Each of the 11 crystals of space group P3m1 in the table has been treated with r2SCAN in VASP 6.6.1, and the Debye temperature and bulk modulus given there are the results of these calculations.

| crystal | elastic Debye temperature (K) | bulk modulus (GPa) |
|---|---|---|
| InAlN2 | 549 | 169 |
| GaAlP2 | 494 | 90 |
| AlGa2SbP2 | 383 | 74 |
| AlGa5As6 | 358 | 74 |
| SiSn | 336 | 64 |
| YBiO3 | 317 | 127 |
| Al2InSbAs2 | 300 | 61 |
| GaAlSb2 | 280 | 55 |
| K2GeSnSb2 | 203 | 26 |
| MgCd2Te2Se | 179 | 43 |
| AlIn2Bi3 | 169 | 38 |

At the upper end of the bulk modulus values stands InAlN2 with 169 GPa. The lower end is held by K2GeSnSb2, with 26 GPa. Where the Debye temperature is higher, the bulk modulus is usually higher too. A comparison of AlGa2SbP2 with YBiO3 runs the other way. With 383 K against 317 K, the Debye temperature of AlGa2SbP2 is higher, while its bulk modulus, 74 GPa against 127 GPa, is lower.